## Calculated density and lattice parameter a of crystals of space group P3m1 that contain sulfur

Here we collect 8 crystals of space group P3m1 that contain sulfur. For each one the table gives the density and lattice parameter a, calculated with r2SCAN+D3(BJ) using GPAW.

```
crystal,density (g/cm³),a (Å)
TaW3SeS7,7.7,3.224
WMoSe3S,7.7,3.266
W2Sn2Te3S5,7.0,3.369
ReSnSe2S2,6.8,3.484
HfTiTeSe2S,6.2,3.668
VSnSe2S2,4.9,3.577
Nb3MoSeS7,4.8,3.309
GeSnSeS3,4.6,3.578
```

- Crystals with a higher density tend to have a smaller lattice parameter a, though not in every case.
- An example that breaks the pattern: ReSnSe2S2 (density 6.8 g/cm³, lattice parameter a 3.484 Å) and Nb3MoSeS7 (density 4.8 g/cm³, lattice parameter a 3.309 Å). Although the density of ReSnSe2S2 is higher, its lattice parameter a is larger.
- The mean lattice parameter a is 3.286 Å for the 3 crystals that contain tungsten and 3.523 Å for all others.
- Among these crystals, HfTiTeSe2S has the largest lattice parameter a (3.668 Å) and TaW3SeS7 the smallest (3.224 Å).